# How crystals of space group C2/m compare in formation energy, volume per atom, band gap and minimum optical phonon frequency

The formation energy, volume per atom, band gap and minimum optical phonon frequency shown for these 14 crystals of space group C2/m are calculated values, obtained with HSE06 in the unnamed code.

\begin{tabular}{lrrrr}
\hline
crystal & formation energy (eV/atom) & volume per atom (Å³) & band gap (eV) & min. optical phonon at Γ (cm⁻¹) \\
\hline
MgP2O6 & -2.26 & 11.414 & 7.2 & -313 \\
MgTa2O6 & -2.89 & 12.389 & 6.2 & -130 \\
MgNb2O6 & -2.77 & 12.361 & 5.6 & -113 \\
MgAs2O6 & -1.50 & 12.563 & 4.6 & 42 \\
AlWSe4 & -0.49 & 21.456 & 0.0 & 56 \\
Sc2Se3 & -1.90 & 24.302 & 1.6 & 63 \\
BaW2O6 & -2.37 & 15.077 & 2.5 & 82 \\
Sc2S3 & -2.12 & 21.315 & 2.1 & 83 \\
AlWS4 & -0.70 & 18.953 & 0.6 & 83 \\
Al5Ag & 0.02 & 16.610 & 0.0 & 93 \\
Al5Cu & -0.02 & 15.525 & 0.0 & 103 \\
Ta4NbMo & -0.08 & 17.615 & 0.0 & 111 \\
NbW4Mo & -0.06 & 16.015 & 0.0 & 153 \\
AlWO4 & -2.52 & 9.839 & 2.3 & 160 \\
\hline
\end{tabular}

In most rows, band gap and minimum optical phonon frequency pull in opposite directions: a larger band gap usually comes with a lower minimum optical phonon frequency. The rule does not hold for every pair. AlWO4 has a larger band gap than AlWSe4 (2.3 eV against 0.0 eV), yet a higher minimum optical phonon frequency (160 cm⁻¹ against 56 cm⁻¹). Averaged over the 4 crystals that contain magnesium, the minimum optical phonon frequency comes to -128 cm⁻¹. For the others it is 99 cm⁻¹. The highest minimum optical phonon frequency in the table belongs to AlWO4, at 160 cm⁻¹, and the lowest minimum optical phonon frequency to MgP2O6, at -313 cm⁻¹. Where the table lists a frequency below zero, the frequency is in fact imaginary. The structure in this form is therefore not stable.